### Computed maximum atomic spin moment and gap between filled and empty levels for a set of point defects in crystals that contain selenium

Here you find 6 point defects in crystals that contain selenium with their maximum atomic spin moment and gap between filled and empty levels, each calculated with r2SCAN+rVV10 in VASP.

| crystal | crystal structure | defect | max. spin moment of an atom (μB) | gap between filled and empty levels (eV) |
|---|---|---|---|---|
| InSe | P6_3/mmc | B-doped, cell of 32 atoms | 0.21 | 0.000 |
| WSe2 | P6_3/mmc | Fe-doped, cell of 24 atoms | 2.51 | 0.000 |
| Ge4Se3S | Pm | 6.25% Al | 0.16 | 0.456 |
| ZrSe2 | CdI2 type | Au-doped, cell of 27 atoms | 0.18 | 0.165 |
| PdSeS | P2_1/c | N-doped, cell of 24 atoms | 0.38 | 0.032 |
| WMoSe4 | P-6m2 | Fe-doped, cell of 24 atoms | 2.51 | 0.000 |

As the maximum atomic spin moment rises, the gap between filled and empty levels tends to fall. N-doped PdSeS and B-doped InSe go against the tendency. The maximum atomic spin moment of N-doped PdSeS is larger (0.38 μB, compared with 0.21 μB), and still its gap between filled and empty levels is larger: 0.032 eV compared with 0.000 eV.